# Computed Young's modulus and transverse speed of sound for crystals of space group I4/mmm

The Young's modulus and transverse speed of sound shown here for 16 crystals of space group I4/mmm come from PBEsol calculations run in the unnamed code.

```
crystal      Young's modulus (GPa)  transverse speed of sound (km/s)
V7Fe                        153.01                             2.836
Ta3NbC4                     573.19                             4.261
V8Cr                        104.13                             2.349
TaNb7                        99.03                             1.888
MgHf4ZnI2N6                 158.45                             2.585
MnCo5Ni2                    288.54                             3.505
Ti3Cu2                      149.60                             3.012
LaFe2As2                    160.38                             2.816
KAgO                         36.97                             1.837
Cu2PbS2                      72.51                             1.868
Nb2Si2C3                    270.59                             4.210
Zr3RuN4                     300.38                             3.799
V7Co                        189.76                             3.183
YPd2Si2                     155.09                             2.865
Ti2MoCN2                    475.58                             5.342
Zr2HfN3                     410.35                             4.143
```

There is a general tendency here: the transverse speed of sound is mostly higher where the Young's modulus is higher. MgHf4ZnI2N6 doesn't follow this tendency: its Young's modulus is higher than that of Ti3Cu2 (158.45 GPa against 149.60 GPa), yet its transverse speed of sound is lower (2.585 km/s against 3.012 km/s). Among these, Ta3NbC4 has the highest Young's modulus (573.19 GPa) and KAgO has the lowest Young's modulus (36.97 GPa). The 3 crystals that contain carbon have a mean Young's modulus of 439.79 GPa, the others one of 175.25 GPa.